### Calculated gap between filled and empty levels and defect formation energy of point defects in crystals that contain aluminium

The table below lists 10 point defects in crystals that contain aluminium with their gap between filled and empty levels and defect formation energy, all calculated with PBE in ABINIT.

| crystal | crystal structure | defect | gap between filled and empty levels (eV) | defect formation energy (eV) |
|---|---|---|---|---|
| YSc2AlN4 | P2 | Y vacancy (site 1 of 2), cell of 31 atoms | 0.000 | 8.1 |
| LiAlO2 | R-3m | Al-on-Li antisite, cell of 64 atoms | 1.849 | 6.5 |
| Al5GaN6 | Cm | N vacancy (site 6 of 6), cell of 35 atoms | 0.140 | 5.8 |
| AlGa4P5 | Cm | P vacancy (site 4 of 5), cell of 29 atoms | 0.000 | 3.5 |
| AlIn2N3 | Cmc2_1 | N vacancy (next to 2 Al), cell of 23 atoms | 0.000 | 2.8 |
| AlB2P3 | P3m1 | Al vacancy, cell of 23 atoms | 0.000 | 1.6 |
| Al2Ga3InP3N3 | P31m | P vacancy (next to 1 Al and 3 Ga), cell of 35 atoms | 0.000 | 1.3 |
| Al2Ga3P3N2 | R3m | Ga-on-Al antisite (next to 1 N), cell of 30 atoms | 0.000 | 0.8 |
| YAl2N3 | P-3m1 | Al-on-Y antisite, cell of 24 atoms | 1.212 | 0.6 |
| AlGaIn2O6 | P-6m2 | Li interstitial, cell of 31 atoms | 0.000 | 0.3 |

- For this set, knowing the defect formation energy tells you little about the gap between filled and empty levels.
- The 3 crystals that contain indium have a mean defect formation energy of 1.5 eV, against 3.8 eV for the rest.
- The Li interstitial in AlGaIn2O6 sits at the low end with a defect formation energy of 0.3 eV, and the Y vacancy in YSc2AlN4 at the high end with 8.1 eV.

The defects are neutral, and their energies are for atoms exchanged with the pure elements.